# Comparing crystals that contain selenium by minimum direct gaps

Below are 19 crystals that contain selenium with their minimum direct gaps, as calculated in GPAW 26.7.0 with PBE0@PBE. Before these calculations, all structures were relaxed with PBEsol. The mean atomic mass in the table comes straight from the formula, not from the calculations.

<table>
<tr><th>crystal</th><th>minimum direct gap (eV)</th><th>mean atomic mass (u)</th></tr>
<tr><td>SnPb2TeSe2 (I4mm)</td><td>0.58</td><td>136.44</td></tr>
<tr><td>OsSbSe (P2_1/c)</td><td>2.66</td><td>130.32</td></tr>
<tr><td>Ir2Se3 (Pbcn)</td><td>1.49</td><td>124.27</td></tr>
<tr><td>W3MoSe12 (P4)</td><td>1.43</td><td>99.70</td></tr>
<tr><td>Bi2SeCl2O (P-4m2)</td><td>2.86</td><td>97.31</td></tr>
<tr><td>Cd6TeSe2S3 (Cm)</td><td>2.00</td><td>88.02</td></tr>
<tr><td>Cd2SeS (R3m)</td><td>2.22</td><td>83.96</td></tr>
<tr><td>ZrSe2 (P2_1/c)</td><td>2.13</td><td>83.06</td></tr>
<tr><td>K2Sn2Se5 (C2/c)</td><td>2.50</td><td>78.94</td></tr>
<tr><td>CaZnTeSe (R3m)</td><td>3.05</td><td>78.01</td></tr>
<tr><td>KYSe2 (R-3m)</td><td>4.46</td><td>71.49</td></tr>
<tr><td>YAlSe3 (R32)</td><td>2.80</td><td>70.56</td></tr>
<tr><td>Mg2Zn3CdSe6 (P3m1)</td><td>2.79</td><td>69.25</td></tr>
<tr><td>Zn3Cd3SeS5 (Cm)</td><td>3.07</td><td>64.39</td></tr>
<tr><td>Na3SbSe4 (I-43m)</td><td>2.52</td><td>63.33</td></tr>
<tr><td>ZnBeSe2 (R3m)</td><td>4.13</td><td>58.08</td></tr>
<tr><td>Mg3HgSeS3 (P3m1)</td><td>2.91</td><td>56.08</td></tr>
<tr><td>KLiSe (P4/nmm)</td><td>4.34</td><td>41.67</td></tr>
<tr><td>Li2H6SeSO10 (P1)</td><td>6.97</td><td>14.55</td></tr>
</table>

There is a rough trend that the minimum direct gap is smaller where the mean atomic mass is higher. CaZnTeSe and Na3SbSe4 go the other way. Although the mean atomic mass of CaZnTeSe (78.01 u) is higher than that of Na3SbSe4 (63.33 u), the minimum direct gap of CaZnTeSe (3.05 eV) is larger than that of Na3SbSe4 (2.52 eV). Likewise, KYSe2 has the higher mean atomic mass when set against Mg3HgSeS3 (71.49 u and 56.08 u), yet its minimum direct gap is larger, with 4.46 eV for KYSe2 and 2.91 eV for Mg3HgSeS3. Of all crystals in the table, Li2H6SeSO10 has the largest minimum direct gap (6.97 eV) and SnPb2TeSe2 the smallest minimum direct gap (0.58 eV). Calculations like these don't tell us whether all of these crystals can actually be made, and some of them exist only on paper.